# Crystals of space group P-4m2: calculated formation energy, maximum zone-centre phonon frequency without LO shift, minimum optical phonon frequency and c-axis lattice thermal conductivity at 300 K

This table gives the formation energy, maximum zone-centre phonon frequency without LO shift, minimum optical phonon frequency and c-axis lattice thermal conductivity at 300 K of 6 crystals of space group P-4m2, as obtained from PET-OMat-S calculations carried out in UPET.

| crystal | formation energy (eV/atom) | max. phonon at Γ, no LO shift (cm⁻¹) | min. optical phonon at Γ (cm⁻¹) | c-axis lattice thermal conductivity at 300 K (W/(m K)) |
|---|---|---|---|---|
| Al2SbP | −0.3215 | 371 | 95.9 | 28 |
| ZnCdSe2 | −0.6542 | 185 | 53.4 | 6 |
| Cd2SeS | −0.6307 | 236 | 48.6 | 11 |
| AlBP2 | −0.2673 | 670 | 201.5 | 77 |
| HgCdTe2 | −0.3066 | 133 | 26.5 | 1 |
| ScAlGa2N4 | −0.9852 | 730 | 128.1 | 34 |

In most cases, a higher c-axis lattice thermal conductivity at 300 K goes together with a higher minimum optical phonon frequency. A comparison of Cd2SeS with ZnCdSe2 runs against this tendency: Cd2SeS has a higher c-axis lattice thermal conductivity at 300 K (11 W/(m K) against 6 W/(m K)), and yet its minimum optical phonon frequency, 48.6 cm⁻¹, is lower than the 53.4 cm⁻¹ of ZnCdSe2. The mean c-axis lattice thermal conductivity at 300 K is 6 W/(m K) for the 3 crystals that contain cadmium and 46 W/(m K) for all other entries. The c-axis lattice thermal conductivity at 300 K is highest for AlBP2 (77 W/(m K)) and lowest for HgCdTe2 (1 W/(m K)).